# Calculated densities of states near the Fermi level of crystals of space group P3m1

The densities of states near the Fermi level of 10 crystals of space group P3m1 were computed with vdW-DF2 in SIESTA. The table collects the results. Before these calculations, the structures were relaxed with PBEsol. Mean atomic masses are taken from the formulas, not from the calculations.

```
crystal    DOS within 0.2 eV of the Fermi level (states/eV per atom)  mean atomic mass (u)
VSi3C4                                                          0.24                  22.9
NbSi3C4                                                         0.32                  28.2
TaSi3C4                                                         0.31                  39.2
AlCuAg                                                          0.30                  66.1
Al2GaBSb4                                                       0.04                  77.7
TiW3N4                                                          0.49                  81.9
VW3N4                                                           0.69                  82.3
W3MoN4                                                          0.62                  87.9
RuW3N4                                                          0.61                  88.6
TaWN2                                                           0.74                  98.2
```

The highest density of states near the Fermi level in the table is that of TaWN2, 0.74 states/eV per atom. The lowest is that of Al2GaBSb4, 0.04 states/eV per atom. The density of states near the Fermi level tends to be higher in crystals whose mean atomic mass is higher. An exception is Al2GaBSb4. Its mean atomic mass is higher than that of NbSi3C4 (77.7 u against 28.2 u), but its density of states near the Fermi level is lower: 0.04 states/eV per atom against 0.32 states/eV per atom. Crystals that contain tungsten (5 of them) have a mean density of states near the Fermi level of 0.63 states/eV per atom, compared with 0.24 states/eV per atom for the others. Down the group, the density of states near the Fermi level does not change in one direction: VSi3C4 0.24 states/eV per atom, NbSi3C4 0.32 states/eV per atom, TaSi3C4 0.31 states/eV per atom.